The values in this table are density and mean nearest-neighbour distance for 11 crystals that contain magnesium, calculated in UPET 0.3.1 at the PET-MAD-S 1.6 level. The mean atomic mass is listed for reference. It is fixed by the formula rather than computed.

| crystal | mean atomic mass (u) | density (g/cm³) | mean nearest-neighbour distance (Å) |
|---|---|---|---|
| MgHgSb (half-Heusler) | 116 | 7.34 | 2.94 |
| MgHfIn2O6 (P-3m1) | 53 | 6.92 | 2.09 |
| MgZnHgTe3 (Imm2) | 112 | 5.74 | 2.73 |
| MgZn2Te3 (P3m1) | 90 | 4.94 | 2.67 |
| Mg3BiAs (Pmm2) | 71 | 4.37 | 2.73 |
| MgCd2SeS2 (I-4m2) | 65 | 4.26 | 2.52 |
| Mg2SiGeO6 (Cm) | 25 | 4.24 | 1.81 |
| Mg2ZnHgS4 (Pm) | 55 | 4.06 | 2.41 |
| MgZn3S4 (P3m1) | 44 | 3.55 | 2.35 |
| BaMg2 (P6_3/mmc) | 62 | 2.98 | 3.45 |
| Mg3SeS2 (R3) | 36 | 2.50 | 2.47 |

BaMg2 has the largest mean nearest-neighbour distance, at 3.45 Å, while Mg2SiGeO6 has the smallest, at 1.81 Å. Crystals with a larger mean nearest-neighbour distance tend to have a higher mean atomic mass as well, though this is a tendency rather than a strict rule. The trend does not hold everywhere. BaMg2 has a larger mean nearest-neighbour distance than MgZn2Te3 (3.45 Å vs. 2.67 Å), and still its mean atomic mass (62 u) is lower than that of MgZn2Te3 (90 u).